### Crystals that contain tantalum: density of states near the Fermi level, mean nearest-neighbour distance and formation energy from calculation

For each of 15 crystals that contain tantalum, the following table gives the density of states near the Fermi level, mean nearest-neighbour distance and formation energy as calculated with r2SCAN in the unnamed plane-wave code.

```
crystal,DOS within 0.2 eV of the Fermi level (states/eV per atom),mean nearest-neighbour distance (Å),formation energy (eV/atom)
TiTaC2 (R-3m),0.28,2.20,-0.9537
HfTaNbRu3 (P4mm),0.78,2.72,-0.4745
TaMo7 (P4/mmm),0.49,2.74,-0.0705
ScTaC2 (R-3m),0.12,2.25,-0.8933
TaCo3Ru3Mo (Pm),0.77,2.56,-0.0311
TaInS2 (P6_3/mmc),0.37,2.56,-1.0231
TaMoN (P3m1),0.59,2.14,-0.5067
Hf2Ta3C5 (Immm),0.28,2.24,-0.9257
Ti6Ta (I4/mmm),1.94,2.82,0.1198
TaCu2W (Heusler),1.08,2.64,0.4272
HfTaCN (R3m),0.29,2.23,-1.2650
TaPd8 (I4/mmm),0.70,2.72,-0.3351
Ba2ZrTaO6 (Fm-3m),0.20,2.22,-3.3764
TaAl2Ru (I-4m2),0.41,2.76,-0.3838
TaW7 (Cmmm),0.37,2.74,-0.0302
```

Across the table, the formation energy ranges from -3.3764 eV/atom for Ba2ZrTaO6 to 0.4272 eV/atom for TaCu2W. There is a general tendency for the density of states near the Fermi level to be higher where the formation energy is higher. An exception is TaW7: its formation energy (-0.0302 eV/atom) is higher than that of HfTaNbRu3 (-0.4745 eV/atom), yet its density of states near the Fermi level, 0.37 states/eV per atom, is lower than that of HfTaNbRu3 (0.78 states/eV per atom). Calculations of this kind do not show whether all of these crystals can be made, and some of them exist only on paper.